# Crystals of space group Pmm2 that contain nitrogen: calculated minimum optical phonon frequency and lattice parameter b

The following table summarises calculated minimum optical phonon frequency and lattice parameter b for 7 crystals of space group Pmm2 that contain nitrogen, obtained with rVV10 in the unnamed code.

```
crystal    min. optical phonon at Γ (cm⁻¹)  b (Å)
InB3As2N2                          −434.70  6.368
Ga2B2AsN3                           −90.99  7.036
GaB3Sb2N2                          −530.97  6.322
GaB3As2N2                          −256.57  6.692
Al2In2P3N                            66.49  7.752
Al2B2AsN3                            30.04  7.085
AlGaB2N4                             28.13  6.368
```

On the whole, the lattice parameter b follows the minimum optical phonon frequency, with crystals of higher minimum optical phonon frequency mostly showing a larger lattice parameter b. A counterexample is provided by AlGaB2N4, whose minimum optical phonon frequency of 28.13 cm⁻¹ is higher than the −256.57 cm⁻¹ of GaB3As2N2, while its lattice parameter b of 6.368 Å is smaller than that of GaB3As2N2, which is 6.692 Å. Negative entries in the phonon frequencies listed here should be read as imaginary frequencies, and their presence means that the structure is not stable in the form considered.